**Computed volume per atom and maximum zone-centre phonon frequency without LO shift of some crystals of space group Cmmm**

The table below lists the volume per atom and maximum zone-centre phonon frequency without LO shift of 9 crystals of space group Cmmm, as calculated with MACE-MPA-0 in MACE 0.3.16.

| crystal | volume per atom (Å³) | max. phonon at Γ, no LO shift (cm⁻¹) |
|---|---|---|
| Zn4Ni3Ag | 13.09 | 213 |
| SrCa2Pd3O6 | 13.19 | 579 |
| TaNb2VO8 | 12.00 | 704 |
| CoCuO4 | 9.51 | 579 |
| Al4CoPtRu2 | 13.35 | 374 |
| Ti3PbO8 | 11.63 | 717 |
| MgNb2O6 | 12.03 | 830 |
| HfFeH2 | 8.75 | 1462 |
| MgCdSn2Se4 | 25.21 | 187 |

The volume per atom ranges from 8.75 Å³ for HfFeH2 to 25.21 Å³ for MgCdSn2Se4. Crystals with a larger volume per atom mostly have a lower maximum zone-centre phonon frequency without LO shift. Not every pair fits, however. For MgNb2O6 and CoCuO4 the volume per atom is 12.03 Å³ and 9.51 Å³, and the maximum zone-centre phonon frequency without LO shift is 830 cm⁻¹ and 579 cm⁻¹, so the larger volume per atom here goes with the higher maximum zone-centre phonon frequency without LO shift.